The table lists the maximum shift of a host atom and defect formation energy of 10 indium interstitials in crystals that contain arsenic. All values were calculated with PBE in VASP.

```
crystal       crystal structure                                                                     defect  max. shift of a host atom (Å)  defect formation energy (eV)
In2AsP                    P-4m2                                          In interstitial, cell of 33 atoms                          0.314                           2.7
InAs                zinc blende                                          In interstitial, cell of 33 atoms                          0.130                           2.5
GaIn2Sb2As                 P3m1                                          In interstitial, cell of 25 atoms                          2.667                           1.2
Al2In3Sb2As3                R3m                                          In interstitial, cell of 31 atoms                          0.270                           2.0
In2SbAs                    P3m1                                          In interstitial, cell of 37 atoms                          0.210                           1.1
Ga3In2As5                   R3m                                          In interstitial, cell of 31 atoms                          2.494                           2.2
In2BAs3                    P3m1  In interstitial, +3% biaxial strain in the (0001) plane, cell of 25 atoms                          0.387                           1.0
AlInAs2                     R3m                                          In interstitial, cell of 29 atoms                          0.369                           3.1
In5SbAsP3                   R3m                                          In interstitial, cell of 31 atoms                          0.291                           2.0
AlIn2As3                  I-4m2                                          In interstitial, cell of 31 atoms                          2.556                           2.7
```

The defect formation energy and the maximum shift of a host atom show no clear relation in this table. The highest defect formation energy here is 3.1 eV, for the In interstitial in AlInAs2. The lowest is 1.0 eV, for the In interstitial in In2BAs3. The energies given are for neutral defects. Atoms are taken from or returned to the pure elements.